# Calculated maximum gap near the Fermi level and change in volume per atom across point defects in crystals that contain oxygen

Using PBEsol in Quantum ESPRESSO, we calculated the maximum gap near the Fermi level and change in volume per atom of 10 point defects in crystals that contain oxygen, and the results are listed below.

| crystal | crystal structure | defect | max. gap near the Fermi level (eV) | change in volume (%) |
|---|---|---|---|---|
| ZrHf3O8 | P-42m | Ti-doped, cell of 24 atoms | 3.5 | -1.5 |
| LaYAl2O6 | Imm2 | Sc-doped, cell of 40 atoms | 3.8 | -1.4 |
| MgNb2O6 | P-42_1m | Ir-doped, cell of 36 atoms | 0.9 | -0.7 |
| Na3AgO | Pm-3m | Cu-doped, cell of 35 atoms | 0.3 | -0.5 |
| BaSrTi2O6 | Amm2 | 8.33% N | 1.2 | 0.7 |
| MgCd3O4 | Amm2 | Sb-doped, cell of 32 atoms | 0.9 | 1.3 |
| TiO2 | C2 | N-doped, cell of 24 atoms | 2.2 | 1.6 |
| SiCO4 | P1 | B-doped, cell of 24 atoms | 6.1 | 2.7 |
| SiGeN2O | Cm | 25% Al | 3.2 | 3.7 |
| Cs2O | Pnnm | Cl-doped, cell of 24 atoms | 0.3 | 14.2 |

At the top end of the change in volume per atom range sits Cl-doped Cs2O with 14.2 %, and at the bottom end sits Ti-doped ZrHf3O8 with -1.5 %. No clear pattern connects maximum gap near the Fermi level with change in volume per atom across the table.